## Crystals of two elements, calculated volume per atom and Fermi velocity

Below are the volume per atom and Fermi velocity of 13 crystals of two elements, as calculated using HSE06 in the unnamed code.

```
crystal              volume per atom (Å³)  mean Fermi velocity (×10⁵ m/s)
Cu2O (antifluorite)                  11.2                             1.1
Pd3Pt (Cu3Au type)                   14.9                             3.3
Pt3Rh (Cu3Au type)                   14.7                             3.9
TaRh (P4/nmm)                        16.0                             4.6
ThBi (CsCl type)                     30.2                             4.7
PtRh3 (Cu3Au type)                   13.9                             5.6
TaP (rock salt)                      15.9                             7.7
PtAs (NiAs type)                     17.5                             7.8
Au3Pt (Cu3Au type)                   16.9                             9.1
Sn2C (antifluorite)                  20.8                             9.6
NiSn (NiAs type)                     16.9                             9.6
YS (rock salt)                       20.8                             9.7
AuSn (NiAs type)                     23.0                            12.6
```

A larger volume per atom tends to go with a higher Fermi velocity, although not in every case. Compare ThBi with NiSn: volume per atom 30.2 Å³ against 16.9 Å³, Fermi velocity 4.7 ×10⁵ m/s against 9.6 ×10⁵ m/s. Here the larger volume per atom comes with a lower Fermi velocity, contrary to the tendency. At the top of the range for volume per atom is ThBi, with 30.2 Å³. At the bottom is Cu2O, with 11.2 Å³.